Calculations with PBEsol in Quantum ESPRESSO 7.5 give the surface energy, electron affinity, mean nearest-neighbour distance and minimum direct gap of the 12 films that contain potassium shown in the table.

| crystal | crystal structure | film | surface energy (J/m²) | electron affinity (eV) | mean nearest-neighbour distance (Å) | minimum direct gap (eV) |
|---|---|---|---|---|---|---|
| K2SiF6(110) | Fm-3m | 8.6 Å | 0.187 | 1.48 | 1.94 | 6.857 |
| CsKSiF6(110) | F-43m | 6.1 Å | 0.112 | 1.16 | 1.95 | 6.652 |
| KF(001) | rock salt | 16.0 Å | 0.192 | 0.75 | 2.63 | 5.309 |
| KCl(001) | rock salt | 18.7 Å | 0.130 | 1.21 | 3.10 | 5.042 |
| KClO3(010) | P2_1/m | 8.4 Å | 0.187 | 1.60 | 1.74 | 5.039 |
| KCaCO3F(11-20) | P-6m2 | 10.2 Å | 0.454 | 1.66 | 1.76 | 4.120 |
| KTcO4(001) | I4_1/a | 12.6 Å | 0.148 | 4.27 | 1.90 | 3.374 |
| KLaTiO4(100) | P4/nmm | 9.5 Å | 0.871 | 1.98 | 2.10 | 2.582 |
| KSbO2(001) | C2/c | 9.2 Å | 0.338 | 2.52 | 2.14 | 1.981 |
| CsKS(110) | half-Heusler | 10.9 Å | 0.191 | 1.39 | 3.19 | 1.883 |
| KHgSb(11-20) | P6_3/mmc | 4.8 Å | 0.385 | 2.59 | 2.90 | 1.133 |
| KCdSb(100) | P4/nmm | 11.9 Å | 0.383 | 3.17 | 3.07 | 0.156 |

Among these crystals the minimum direct gap is largest for K2SiF6(110) (6.857 eV) and smallest for KCdSb(100) (0.156 eV). A larger electron affinity tends to go with a smaller minimum direct gap. KCaCO3F(11-20) departs from this: its electron affinity is larger than that of CsKS(110) (1.66 eV against 1.39 eV), yet its minimum direct gap is larger (4.120 eV against 1.883 eV). For the 3 crystals that contain antimony, the mean minimum direct gap is 1.090 eV, against 4.540 eV for the others.